The table below lists the volume per atom, density of states near the Fermi level and density of 10 crystals of space group P3m1, all calculated with PBE+D3(BJ) in CP2K.

```
crystal     volume per atom (Å³)  DOS within 0.2 eV of the Fermi level (states/eV per atom)  density (g/cm³)
In4Sb3N                   30.209                                                      0.223            5.762
GaSbP2                    24.231                                                      0.355            4.342
GePb3C2                   22.850                                                      0.234            8.699
AlGa3As2N2                16.585                                                      0.129            5.182
GeSn3C2                   20.119                                                      0.186            6.229
In4Sb3P                   32.884                                                      0.057            5.400
InCuO2                    14.143                                                      0.440            6.175
In3AsPN                   23.288                                                      0.121            5.519
In2BAs3                   23.608                                                      0.070            5.454
Al2GaAsN2                 13.740                                                      0.197            4.565
```

The density and the density of states near the Fermi level vary largely independently of each other across the table. For GeSn3C2 and InCuO2 the density is nearly the same, 6.229 g/cm³ and 6.175 g/cm³, whereas the density of states near the Fermi level differs clearly: 0.186 states/eV per atom for GeSn3C2 and 0.440 states/eV per atom for InCuO2. GePb3C2 has the highest density in the table, at 8.699 g/cm³, and GaSbP2 has the lowest density, at 4.342 g/cm³. The 3 crystals that contain gallium have a mean density of 4.696 g/cm³, compared with 6.177 g/cm³ for the rest.